The table below lists the Poisson's ratio, elastic constant C12 and volume per atom of 9 crystals of four elements, calculated with r2SCAN in the unnamed plane-wave code.

```
crystal,structure,Poisson's ratio,C12 (GPa),volume per atom (Å³)
K3NaSe2O8,P-3m1,0.2479,22.70,15.8
MnGaInTe4,I-4,0.2659,23.24,33.4
In2CuSbSe2,I-4m2,0.3223,27.54,28.0
Al3GaIn2Sb6,P3m1,0.2637,33.82,31.2
In6Sb3As2P,P3m1,0.2890,34.33,31.3
ZnAlInSe4,I-4,0.2628,35.17,25.7
GaInAg2Se4,I-4,0.3707,47.67,26.5
HfVMoC2,R3m,0.2474,111.94,12.0
Ti2TaNbC4,P4/mmm,0.1998,177.85,10.7
```

- Of all entries, GaInAg2Se4 has the highest Poisson's ratio (0.3707), while Ti2TaNbC4 has the lowest (0.1998).
- As a rule, the volume per atom tends to be larger where the Poisson's ratio is higher.
- Compare GaInAg2Se4 and MnGaInTe4: GaInAg2Se4 has a higher Poisson's ratio, 0.3707 against 0.2659, and still its volume per atom of 26.5 Å³ is smaller than the 33.4 Å³ of MnGaInTe4.
- Averaged over the 6 crystals that contain indium, the Poisson's ratio is 0.2957. For the rest it is 0.2317.